# Computed surface energy relative to the bulk and H2 and ionisation energy of films that contain germanium

For 6 films that contain germanium we calculated the surface energy relative to the bulk and H2 and ionisation energy with r2SCAN in the unnamed code, and the table collects the results.

| crystal | crystal structure | film | surface energy against bulk and H2 (J/m²) | ionisation energy (eV) |
|---|---|---|---|---|
| Ge2SnC3(010) | Imm2 | 5.0 Å, H-capped | -0.27 | 4.549 |
| Ge3Sn(10-10) | P-3m1 | 7.2 Å, H-capped | 0.30 | 4.537 |
| GeSn(10-10) | P-3m1 | 3.7 Å, H-capped | 0.28 | 4.621 |
| GeSn3(11-20) | P3m1 | 6.8 Å, H-capped | 0.41 | 5.106 |
| SiGe(11-20) | P-6m2 | 7.8 Å, H-capped | 0.24 | 4.907 |
| SiGe2Sn(100) | Pmn2_1 | 8.2 Å, H-capped | 0.28 | 4.686 |

The ionisation energy spans from 4.537 eV for Ge3Sn(10-10) up to 5.106 eV for GeSn3(11-20). In this table there is no clear connection between the ionisation energy and the surface energy relative to the bulk and H2. Ge2SnC3(010) (4.549 eV) and Ge3Sn(10-10) (4.537 eV) are close in ionisation energy. In surface energy relative to the bulk and H2 they are clearly apart, at -0.27 J/m² and 0.30 J/m².